The table below lists the volume per atom and minimum direct gap of 11 crystals that contain sulfur, as calculated with r2SCAN+rVV10 in the unnamed code.

| crystal | volume per atom (Å³) | minimum direct gap (eV) |
|---|---|---|
| Pb6Te3SeS2 (Pmmm) | 30.912 | 0.214 |
| Pb2SeS (P4/mmm) | 27.614 | 0.448 |
| PbS (rock salt) | 26.221 | 0.586 |
| PtS2 (P6_3mc) | 19.310 | 1.263 |
| ZrS2 (P6_3mc) | 23.128 | 1.835 |
| SnS2 (P6_3mc) | 23.101 | 1.853 |
| GeSnS3 (P2_1/c) | 24.427 | 1.858 |
| AsH5C4SO4 (P-1) | 11.828 | 2.978 |
| PH5C4SO4 (P-1) | 11.745 | 3.058 |
| CS2 (R-3c) | 25.694 | 3.186 |
| H5C4SNO4 (P-1) | 9.677 | 3.979 |

The volume per atom and the minimum direct gap tend to move in opposite directions: where the volume per atom is larger, the minimum direct gap is mostly smaller. An exception is CS2 compared with PtS2: its volume per atom is larger, 25.694 Å³ against 19.310 Å³, yet its minimum direct gap, 3.186 eV, is larger than the 1.263 eV of PtS2. Separating the 3 crystals that contain oxygen from the others gives mean volume per atom values of 11.083 Å³ and 25.051 Å³ respectively. The largest volume per atom in the table belongs to Pb6Te3SeS2 (30.912 Å³), the smallest to H5C4SNO4 (9.677 Å³).